# Density, mean nearest-neighbour distance and density of states near the Fermi level: crystals that contain tantalum

Below are 14 crystals that contain tantalum, each with its density, mean nearest-neighbour distance and density of states near the Fermi level as calculated with PBEsol in the unnamed code.

| crystal | structure | density (g/cm³) | mean nearest-neighbour distance (Å) | DOS within 0.2 eV of the Fermi level (states/eV per atom) |
|---|---|---|---|---|
| Sr2HfTaO6 | I4/m | 7.93 | 2.14 | 0.211 |
| Ti2TaNbC4 | P4/mmm | 8.27 | 2.17 | 0.311 |
| Hf2TiTaSi4 | Pmm2 | 9.10 | 2.64 | 0.567 |
| TaVN2 | Cm | 9.31 | 1.91 | 0.418 |
| TaNbGe4 | F222 | 9.80 | 2.62 | 0.396 |
| TiTaC2 | I4_1/amd | 10.05 | 2.17 | 0.284 |
| TaNb2MoC2 | P3m1 | 10.09 | 2.15 | 0.367 |
| TaSi | rock salt | 10.46 | 2.55 | 0.577 |
| Hf2TaNb2C5 | R3m | 11.38 | 2.24 | 0.295 |
| Ta3Cu5 | P-6m2 | 12.40 | 2.45 | 0.979 |
| Ta2CN | Imm2 | 14.73 | 2.23 | 0.511 |
| TiTaW2 | Heusler | 15.44 | 2.75 | 1.149 |
| Ta3WMo2 | Amm2 | 15.48 | 2.71 | 0.659 |
| TaW | P4/nmm | 18.32 | 2.76 | 0.600 |

Crystals with a larger mean nearest-neighbour distance mostly have a higher density of states near the Fermi level too. Compare Hf2TaNb2C5 and TaVN2. The mean nearest-neighbour distance of Hf2TaNb2C5 is larger, 2.24 Å against 1.91 Å, but its density of states near the Fermi level is lower: 0.295 states/eV per atom against 0.418 states/eV per atom. Same mean nearest-neighbour distance within a small margin, 2.75 Å for TiTaW2 and 2.76 Å for TaW, but a clear gap in density of states near the Fermi level: 1.149 states/eV per atom and 0.600 states/eV per atom.